**Calculated elastic constant C13, Poisson's ratio and minimum optical phonon frequency for crystals of four elements**

We have now calculated the elastic constant C13, Poisson's ratio and minimum optical phonon frequency for 12 crystals of four elements, using PET-MAD-S 1.6 in UPET, and the results are collected in the table.

| crystal | C13 (GPa) | Poisson's ratio | min. optical phonon at Γ (cm⁻¹) |
|---|---|---|---|
| TiAlIrRu (P4mm) | 99.7 | 0.260 | 129 |
| Zr2Ge2PCl (P4mm) | 71.9 | 0.250 | 119 |
| Ti3Mo3C2N4 (P-3m1) | 188.3 | 0.244 | 90 |
| Ti2Ta2VC5 (R-3m) | 156.5 | 0.225 | 88 |
| TiNb2AlC2 (P6_3/mmc) | 113.8 | 0.206 | 77 |
| Zr6AlSiC4 (P-6m2) | 89.0 | 0.227 | 57 |
| Rb2Na2PBr (P4mm) | 12.1 | 0.268 | 50 |
| Mg3Zn3SeS5 (P3m1) | 39.3 | 0.324 | 41 |
| MgCd2HgSe4 (I-42m) | 41.4 | 0.352 | 34 |
| Cs2Rb2PI (R-3m) | 5.7 | 0.332 | 28 |
| ZnHgSeS (P3m1) | 37.8 | 0.342 | 18 |
| Hg3PtTeSe3 (P4/mmm) | 44.8 | 0.358 | -85 |

As a rough rule here, the higher the minimum optical phonon frequency, the lower the Poisson's ratio. A case that breaks the pattern is TiAlIrRu next to TiNb2AlC2. Its minimum optical phonon frequency is higher, 129 cm⁻¹ compared with 77 cm⁻¹, and still its Poisson's ratio is higher, 0.260 compared with 0.206. The mean minimum optical phonon frequency is -11 cm⁻¹ among the 3 crystals that contain mercury and 75 cm⁻¹ among those that don't. None of the other crystals reaches the minimum optical phonon frequency of TiAlIrRu, which is 129 cm⁻¹, and none goes below that of Hg3PtTeSe3, which is -85 cm⁻¹.

Where the table gives a negative frequency, the frequency is really imaginary, so that structure is not stable in the form shown.